Crystals that contain aluminium: mean nearest-neighbour distance and formation energy

We calculated the mean nearest-neighbour distance and formation energy of 9 crystals that contain aluminium. The method was r2SCAN, and the program was the unnamed code.

| crystal | structure | mean nearest-neighbour distance (Å) | formation energy (eV/atom) |
|---|---|---|---|
| Al3Cu2Sn | Fmm2 | 2.58 | -0.033 |
| Al4RuOs | P2_1/c | 2.57 | -0.589 |
| AlP | WC type | 2.55 | -0.137 |
| Al2PN | P-4m2 | 2.06 | -0.867 |
| Ta2Al3Cu | R-3m | 2.61 | -0.429 |
| TiAl3 | P6_3/mmc | 2.76 | -0.359 |
| Al5Cu3Ru2 | P4/mmm | 2.54 | -0.469 |
| LiAlSe2 | I-42d | 2.44 | -1.268 |
| BeAl2O4 | P2_1/m | 1.70 | -3.156 |

There is a tendency for mean nearest-neighbour distance and formation energy to move in the same direction. Crystals with a larger mean nearest-neighbour distance mostly show a higher formation energy. An example against the trend is Ta2Al3Cu. Its mean nearest-neighbour distance of 2.61 Å exceeds the 2.55 Å of AlP. Its formation energy of -0.429 eV/atom is nonetheless lower than that of AlP, which is -0.137 eV/atom. The formation energy of Al3Cu2Sn is the highest in this set, at -0.033 eV/atom. At the other end, BeAl2O4 has a formation energy of -3.156 eV/atom.